Using MACE-MPA-0 as implemented in MACE 0.3.16, we obtain the formation energy and mean nearest-neighbour distance of 16 crystals of four elements, shown in the table. The mean atomic mass is fixed by the formula and needs no calculation.

| crystal | structure | formation energy (eV/atom) | mean atomic mass (u) | mean nearest-neighbour distance (Å) |
|---|---|---|---|---|
| Ba4Zr3TiO12 | P4/mmm | -3.3300 | 53 | 2.249 |
| Ba2YTaO6 | Fm-3m | -3.3135 | 64 | 2.240 |
| LaIn3B4O12 | R32 | -2.4589 | 36 | 1.553 |
| TiSnPb2O6 | I4/m | -1.9868 | 68 | 2.130 |
| MgZn2CdO4 | I4/mmm | -1.6506 | 41 | 2.154 |
| ScAlB2N4 | Pm | -1.0323 | 19 | 1.659 |
| Zn2GaAgS4 | Ama2 | -0.6230 | 55 | 2.341 |
| AlGaIn2Se6 | P-6m2 | -0.4913 | 80 | 2.597 |
| Zr2Ti2Al3Ga | P2/m | -0.4061 | 54 | 2.903 |
| Al8CoCu2Ru | I4/mmm | -0.2812 | 42 | 2.467 |
| ZrNiSi2Ge2 | C2 | -0.1427 | 59 | 2.618 |
| Mg2Co3Ni3C2 | P4mm | -0.1151 | 43 | 2.043 |
| Fe3Ni4Pd4Pt | Pmm2 | -0.0921 | 85 | 2.598 |
| Fe3CoNiPt | P4mm | -0.0582 | 80 | 2.531 |
| Nb2Co7WMo3 | R3m | -0.0548 | 82 | 2.490 |
| ZrSi4SnC4 | Imm2 | 0.0150 | 37 | 2.058 |

A higher mean atomic mass largely goes together with a larger mean nearest-neighbour distance, though not for every pair of crystals. The tendency does not hold for TiSnPb2O6 and Al8CoCu2Ru. With a mean atomic mass of 68 u, TiSnPb2O6 exceeds Al8CoCu2Ru (42 u) in this respect, but its mean nearest-neighbour distance of 2.130 Å is smaller than that of Al8CoCu2Ru, which is 2.467 Å. The mean nearest-neighbour distance separates Ba4Zr3TiO12 (2.249 Å) clearly from Zr2Ti2Al3Ga (2.903 Å), even though their values of mean atomic mass are nearly equal at 53 u and 54 u. The mean nearest-neighbour distance ranges from 1.553 Å for LaIn3B4O12 to 2.903 Å for Zr2Ti2Al3Ga. The results do not reveal which of these crystals can be produced. Several of them remain purely theoretical.